# Computed density, formation energy and density of states near the Fermi level for a set of crystals that contain zirconium

The density, formation energy and density of states near the Fermi level given here for 19 crystals that contain zirconium were obtained by calculation, with PBE as the method and GPAW 26.7.0 as the code.

```
crystal,density (g/cm³),formation energy (eV/atom),DOS within 0.2 eV of the Fermi level (states/eV per atom)
ZrC (rock salt),6.6,-0.95,0.15
ZrHfSiC (P4/mmm),7.9,-0.41,0.19
Zr2PN (R-3m),6.2,-1.46,0.28
Zr2NbN3 (P-3m1),7.6,-1.51,0.37
ZrHf2NbN4 (P2/m),10.7,-1.54,0.37
Zr2TiN3 (I4/mmm),6.6,-1.70,0.38
ZrHf2TiN4 (Cm),10.1,-1.69,0.38
ZrHfSnS6 (P3m1),4.9,-0.88,0.39
ZrHfTa2Si4 (Pmm2),9.0,-0.33,0.45
ZrRu3Si2Ge2 (Pm),7.7,-0.35,0.47
ZrTiN (Pmn2_1),5.9,-1.23,0.51
ZrWS2 (Pmm2),8.8,-0.76,0.55
ZrTi2NiSi4 (Pm),5.0,-0.58,0.57
Zr2Nb4C3 (P-3m1),7.2,-0.58,0.62
ScZrIr4 (F-43m),14.8,-0.71,0.71
ZrCu2Ag (Heusler),8.5,-0.10,0.76
CaLu2ZrCu4 (R-3m),7.8,-0.15,0.77
ZrNbMn (Imma),7.7,-0.11,0.86
ZrV2 (cubic Laves),6.4,0.04,2.11
```

Looking at the formation energy column, ZrV2 stands at the top with 0.04 eV/atom, whereas Zr2TiN3, at -1.70 eV/atom, has the lowest formation energy of the table. Across the table, crystals with a higher formation energy mostly have a higher density of states near the Fermi level as well, although the link is not strict. Not every pair fits the tendency. The formation energy of ZrHfSiC (-0.41 eV/atom) is higher than that of ZrTiN (-1.23 eV/atom), but the density of states near the Fermi level of ZrHfSiC, 0.19 states/eV per atom, is lower than the 0.51 states/eV per atom found for ZrTiN. A mean formation energy of -1.52 eV/atom is found for the 6 crystals that contain nitrogen, and one of -0.45 eV/atom for the remaining crystals.